Computed formation energy and band gap for crystals that contain aluminium

The following table gives formation energy and band gap for 10 crystals that contain aluminium. The values were obtained with RPBE, as implemented in VASP 6.6.1. The mean atomic mass is not a calculated result but follows directly from the formula.

| crystal | formation energy (eV/atom) | mean atomic mass (u) | band gap (eV) |
|---|---|---|---|
| BaAl4 (I4/mmm) | -0.24 | 49.1 | 0.000 |
| Al2O3 (C2/m) | -2.82 | 20.4 | 4.407 |
| AlCo (CsCl type) | -0.58 | 43.0 | 0.000 |
| AlBSbP (P3m1) | -0.08 | 47.6 | 0.740 |
| Ti2TaNbAl8Ni4 (Fmm2) | -0.30 | 51.3 | 0.000 |
| AlBN2 (Cm) | -0.82 | 16.5 | 4.295 |
| Al6CuIr (P-6m2) | -0.29 | 52.2 | 0.000 |
| AlCo (R-3m) | -0.23 | 43.0 | 0.000 |
| Al2GaInSb4 (P-4m2) | -0.17 | 90.7 | 0.197 |
| Al5InN6 (P31m) | -0.99 | 27.8 | 2.857 |

The mean atomic mass and the formation energy tend to rise together: a higher mean atomic mass usually comes with a higher formation energy. The tendency fails for Ti2TaNbAl8Ni4 and AlCo (R-3m). Although Ti2TaNbAl8Ni4 has the higher mean atomic mass, 51.3 u against 43.0 u, its formation energy of -0.30 eV/atom is lower than the -0.23 eV/atom of AlCo (R-3m). Of the crystals listed, AlBSbP has the highest formation energy (-0.08 eV/atom) and Al2O3 the lowest (-2.82 eV/atom).